### Calculated density of states near the Fermi level and Fermi velocity of crystals of two elements

The density of states near the Fermi level and Fermi velocity were calculated for 13 crystals of two elements. The method is PW91. The program is VASP 6.6.1. All structures had been relaxed with PBE first. That is a different method from the one used here. The mean atomic mass comes from the formula, not from the calculations.

| crystal | structure | DOS within 0.2 eV of the Fermi level (states/eV per atom) | mean Fermi velocity (×10⁵ m/s) | mean atomic mass (u) |
|---|---|---|---|---|
| InBi | NiAs type | 0.643 | 7.666 | 161.9 |
| InBi | CsCl type | 0.620 | 10.934 | 161.9 |
| NbC | rock salt | 0.372 | 7.955 | 52.5 |
| CoN | zinc blende | 0.752 | 4.858 | 36.5 |
| InBi | R-3m | 0.610 | 10.646 | 161.9 |
| FeCo | P2_1/m | 0.949 | 3.036 | 57.4 |
| La3Ga | Cu3Au type | 1.366 | 3.051 | 121.6 |
| AlIn | P4/mmm | 0.434 | 14.451 | 70.9 |
| CoIr | R-3m | 1.467 | 3.800 | 125.6 |
| RhBi | NiAs type | 0.649 | 6.042 | 155.9 |
| Al2Pt | antifluorite | 0.398 | 9.861 | 83.0 |
| PdPt3 | Cu3Au type | 1.810 | 3.093 | 172.9 |
| AlNi | Pmmn | 0.592 | 4.465 | 42.8 |

The Fermi velocity is highest for AlIn (14.451 ×10⁵ m/s) and lowest for FeCo (3.036 ×10⁵ m/s). Crystals with a higher density of states near the Fermi level mostly have a lower Fermi velocity. Compare InBi (NiAs type) and AlNi. InBi (NiAs type) has a higher density of states near the Fermi level, 0.643 states/eV per atom against 0.592 states/eV per atom. Yet its Fermi velocity is higher, 7.666 ×10⁵ m/s against 4.465 ×10⁵ m/s. InBi (CsCl type) and NbC are another exception. InBi (CsCl type) has the higher density of states near the Fermi level (0.620 states/eV per atom against 0.372 states/eV per atom), but its Fermi velocity is higher: 10.934 ×10⁵ m/s against 7.955 ×10⁵ m/s. Among the crystals, 4 contain indium. On average, their Fermi velocity is 10.924 ×10⁵ m/s. The remaining crystals average 5.129 ×10⁵ m/s.